For each of 18 films with (110) faces, the table gives the surface energy and mean nearest-neighbour distance, computed with MACE-MPA-0 using the MACE code.

\begin{tabular}{lrrrr}
\hline
crystal & crystal structure & film & surface energy (J/m²) & mean nearest-neighbour distance (Å) \\
\hline
Ti2ZnPt(110) & P4mm & 6.8 Å & 1.42 & 2.6282 \\
TiNiSi(110) & half-Heusler & 9.8 Å & 2.03 & 2.3489 \\
TiZn(110) & CsCl type & 10.9 Å & 1.72 & 2.6927 \\
MnFe(110) & P4/mmm & 8.6 Å & 2.83 & 2.4600 \\
BaO(110) & rock salt & 7.8 Å & 0.58 & 2.4938 \\
InN(110) & zinc blende & 3.5 Å & 0.99 & 2.0870 \\
Ni3Se4(110) & C2/m & 10.4 Å & 0.43 & 2.3454 \\
TiTaSi2Ge2(110) & F222 & 8.5 Å & 2.02 & 2.5482 \\
ScTaAlGa(110) & Pmm2 & 4.7 Å & 1.36 & 2.7309 \\
Ti(110) & fcc & 11.5 Å & 1.89 & 2.8003 \\
RuS2(110) & Pa-3 & 7.9 Å & 1.72 & 2.2367 \\
MgIn(110) & P4/mmm & 11.6 Å & 0.51 & 3.1702 \\
Mo(110) & bcc & 11.0 Å & 2.77 & 2.6969 \\
Sc2AlN3(110) & I4/mmm & 11.0 Å & 0.99 & 2.0923 \\
Al2CoIr(110) & P4/mmm & 8.3 Å & 1.99 & 2.4843 \\
FeW3(110) & Fm-3m & 8.7 Å & 2.84 & 2.6237 \\
WMoSi3Ge(110) & P4mm & 9.1 Å & 1.79 & 2.5557 \\
NbWGe4(110) & C2/m & 12.4 Å & 1.44 & 2.7027 \\
\hline
\end{tabular}

The mean nearest-neighbour distance and the surface energy show no clear relation to each other here. Although TiZn(110) and Mo(110) barely differ in mean nearest-neighbour distance (2.6927 Å and 2.6969 Å), their surface energy is clearly different (1.72 J/m² and 2.77 J/m²).